The density of states near the Fermi level and formation energy of crystals that contain germanium

We calculated the density of states near the Fermi level and formation energy of 11 crystals that contain germanium using PBEsol as implemented in Quantum ESPRESSO 7.5. The table below collects the values. The column of mean atomic masses derived from the formulas, not from the calculations.

<table>
<tr><th>crystal</th><th>structure</th><th>DOS within 0.2 eV of the Fermi level (states/eV per atom)</th><th>formation energy (eV/atom)</th><th>mean atomic mass (u)</th></tr>
<tr><td>Co5Si3Ge2</td><td>C2/m</td><td>0.59</td><td>-0.321</td><td>52.42</td></tr>
<tr><td>ZrSi4Ge5</td><td>I-4m2</td><td>0.27</td><td>0.155</td><td>56.67</td></tr>
<tr><td>Ti2SiGe3</td><td>P3m1</td><td>0.47</td><td>0.378</td><td>56.95</td></tr>
<tr><td>CoGe</td><td>C2/m</td><td>0.55</td><td>-0.267</td><td>65.78</td></tr>
<tr><td>CoPdSiGe</td><td>P2_1</td><td>0.50</td><td>-0.351</td><td>66.52</td></tr>
<tr><td>YCu2Ge2</td><td>I4/mmm</td><td>0.23</td><td>-0.566</td><td>72.25</td></tr>
<tr><td>SiGe2Pb</td><td>P-4m2</td><td>0.10</td><td>0.223</td><td>95.14</td></tr>
<tr><td>GeSb</td><td>rock salt</td><td>0.49</td><td>0.106</td><td>97.19</td></tr>
<tr><td>CoPt3Si3Ge</td><td>Pm</td><td>0.28</td><td>-0.653</td><td>100.13</td></tr>
<tr><td>NiIrGe</td><td>P4/nmm</td><td>0.89</td><td>-0.184</td><td>107.85</td></tr>
<tr><td>TaWGe4</td><td>Cmmm</td><td>0.28</td><td>-0.158</td><td>109.22</td></tr>
</table>

No crystal in the table exceeded the density of states near the Fermi level of NiIrGe, which came to 0.89 states/eV per atom, and none fell below the 0.10 states/eV per atom of SiGe2Pb. The densities of states near the Fermi level did not follow the formation energies in any evident way.